**Table of distance to the site's neighbours and change in volume per atom for yttrium-doped crystals**

Using UPET, I obtained the distance to the site's neighbours and change in volume per atom of 11 yttrium-doped crystals at the PET-OMat-S level. These calculated values are listed in the table.

| crystal | crystal structure | defect | mean distance to neighbours (Å) | change in volume (%) |
|---|---|---|---|---|
| TiO2 | I4_1/amd | Y-doped, cell of 54 atoms | 2.1751 | 2.44 |
| MgZnO2 | P3m1 | Y-doped, −1% biaxial strain in the (0001) plane, cell of 36 atoms | 2.1397 | 2.41 |
| ZrCdO3 | R3c | Y-doped, cell of 30 atoms | 2.2639 | 2.10 |
| ZrNbO4 | P-4m2 | Y-doped, cell of 24 atoms | 2.2549 | 1.62 |
| NbW2 | cubic Laves | Y-doped, cell of 24 atoms | 3.1952 | 1.49 |
| Zr4HfO10 | I4/m | Y-doped, cell of 60 atoms | 2.3131 | 1.22 |
| HfW2 | cubic Laves | Y-doped, cell of 24 atoms | 3.2255 | 1.10 |
| Gd2O3 | P-3m1 | Y-doped, cell of 30 atoms | 2.3951 | -0.40 |
| La2AlGaO6 | I4/m | Y-doped, cell of 40 atoms | 2.7020 | -0.81 |
| BaBiO3 | C2/m | Y-doped, cell of 30 atoms | 2.3009 | -1.03 |
| BaPt2S3 | P4_12_12 | Y-doped, cell of 24 atoms | 3.4337 | -1.42 |

The calculated change in volume per atom is smallest for Y-doped BaPt2S3, with -1.42 %, and largest for Y-doped TiO2, with 2.44 %. I observe a general tendency for the change in volume per atom to be smaller in crystals whose distance to the site's neighbours is larger, with some exceptions. An exception is Y-doped NbW2: its distance to the site's neighbours of 3.1952 Å is larger than that of Y-doped BaBiO3 (2.3009 Å), but its change in volume per atom is larger, 1.49 % compared with -1.03 %. The comparison of Y-doped HfW2 with Y-doped La2AlGaO6 runs against the tendency too: the distance to the site's neighbours is larger for Y-doped HfW2 (3.2255 Å) than for Y-doped La2AlGaO6 (2.7020 Å), but the change in volume per atom of Y-doped HfW2 (1.10 %) is larger than the -0.81 % I calculate for Y-doped La2AlGaO6.